### Calculated minimum direct gap and effective electron mass for sheets that contain sulfur

The table below lists the minimum direct gap and effective electron mass of 13 sheets that contain sulfur, all calculated with LDA in CP2K 2026.2. Keep in mind that the geometries come from an earlier relaxation with PBE+D3(BJ).

```
crystal,form,minimum direct gap (eV),electron mass (mₑ)
Mo3Se2S4,single layer,1.74,0.528
Mo2SeS3,single layer,1.72,0.531
MoS2,3 layers,1.67,0.733
GaIn5Se5S,single layer,1.62,0.173
Ga3Se2S,2 layers,1.43,0.155
In6TeSe4S,single layer,1.39,0.174
InS,5 layers,1.22,0.292
ZrSn2S6,single layer,1.20,0.566
Ga2In4Se5S,2 layers,1.02,0.152
In3TeSeS,2 layers,0.95,0.152
ZnGa2S4,2 layers,0.93,0.165
In2SeS,3 layers,0.79,0.146
InBi2SbTe4S2,2 layers,0.60,0.128
```

The minimum direct gap ranges from 0.60 eV for InBi2SbTe4S2 up to 1.74 eV for Mo3Se2S4. As a rule, minimum direct gap and effective electron mass move together in this table. A larger minimum direct gap tends to come with a larger effective electron mass, though not in every case. Compare GaIn5Se5S and ZrSn2S6. GaIn5Se5S has the larger minimum direct gap, 1.62 eV against 1.20 eV. But its effective electron mass, 0.173 mₑ, is smaller than the 0.566 mₑ of ZrSn2S6. Among the crystals, 3 contain molybdenum. Their minimum direct gap averages 1.71 eV, and that of the other crystals averages 1.11 eV. The minimum direct gap alone does not settle the effective electron mass. For InS and ZrSn2S6, the minimum direct gap is 1.22 eV and 1.20 eV, nearly equal, but the effective electron mass is 0.292 mₑ and 0.566 mₑ.